Films that contain silicon and their work function, mean nearest-neighbour distance and surface energy

The table we put together listed the work function, mean nearest-neighbour distance and surface energy of 17 films that contain silicon, all calculated with LDA in CP2K 2026.2.

<table>
<tr><th>crystal</th><th>crystal structure</th><th>film</th><th>work function (eV)</th><th>mean nearest-neighbour distance (Å)</th><th>surface energy (J/m²)</th></tr>
<tr><td>NaAlSi(100)</td><td>P4/nmm</td><td>10.3 Å</td><td>3.726</td><td>2.670</td><td>0.8</td></tr>
<tr><td>SiGe2C(11-20)</td><td>P3m1</td><td>7.1 Å</td><td>4.541</td><td>2.019</td><td>0.9</td></tr>
<tr><td>SiGe2Pb(11-20)</td><td>P3m1</td><td>6.3 Å</td><td>4.938</td><td>2.456</td><td>0.9</td></tr>
<tr><td>Si2Ge2SnC(010)</td><td>Imm2</td><td>7.7 Å</td><td>5.052</td><td>2.206</td><td>1.2</td></tr>
<tr><td>NiSi2(111)</td><td>fluorite</td><td>6.3 Å</td><td>4.588</td><td>2.285</td><td>1.4</td></tr>
<tr><td>CoNiSi4(101)</td><td>P4/mmm</td><td>9.2 Å</td><td>5.147</td><td>2.271</td><td>1.6</td></tr>
<tr><td>ZrSiGe(110)</td><td>F222</td><td>4.4 Å</td><td>4.056</td><td>2.521</td><td>1.7</td></tr>
<tr><td>CoNi2Si6(100)</td><td>Immm</td><td>7.5 Å</td><td>5.096</td><td>2.283</td><td>1.8</td></tr>
<tr><td>LaNi2Si(11-20)</td><td>R-3m</td><td>4.0 Å</td><td>3.991</td><td>2.410</td><td>1.8</td></tr>
<tr><td>TiNiSi2(100)</td><td>Pmn2_1</td><td>3.8 Å</td><td>4.712</td><td>2.325</td><td>1.9</td></tr>
<tr><td>ZrTiSi2(010)</td><td>P2_1/m</td><td>5.6 Å</td><td>4.151</td><td>2.467</td><td>2.2</td></tr>
<tr><td>Co3Ni2Si10(001)</td><td>C2/m</td><td>8.0 Å</td><td>5.212</td><td>2.267</td><td>2.2</td></tr>
<tr><td>Zr3Si2(100)</td><td>P4/mbm</td><td>10.7 Å</td><td>3.863</td><td>2.593</td><td>2.6</td></tr>
<tr><td>CoNi3Si2(010)</td><td>P2_1/m</td><td>3.7 Å</td><td>4.921</td><td>2.287</td><td>2.7</td></tr>
<tr><td>TiSi(001)</td><td>Pnma</td><td>7.5 Å</td><td>4.196</td><td>2.420</td><td>2.9</td></tr>
<tr><td>ZrCo2Si2(100)</td><td>I4/mmm</td><td>7.4 Å</td><td>4.791</td><td>2.303</td><td>3.1</td></tr>
<tr><td>SiC(10-10)</td><td>NiAs type</td><td>7.4 Å</td><td>6.195</td><td>1.960</td><td>3.6</td></tr>
</table>

We saw work function run against mean nearest-neighbour distance in the main, so that a larger mean nearest-neighbour distance usually went with a smaller work function. One exception was SiGe2Pb(11-20) against SiGe2C(11-20). SiGe2Pb(11-20) had the larger mean nearest-neighbour distance (2.456 Å against 2.019 Å), yet its work function was larger, 4.938 eV against 4.541 eV. Averaged over the 3 crystals that contain carbon, the work function came to 5.263 eV, and over the rest to 4.528 eV. Looking down the work function column, SiC(10-10) came out on top with 6.195 eV, while NaAlSi(100) was at the other end with 3.726 eV.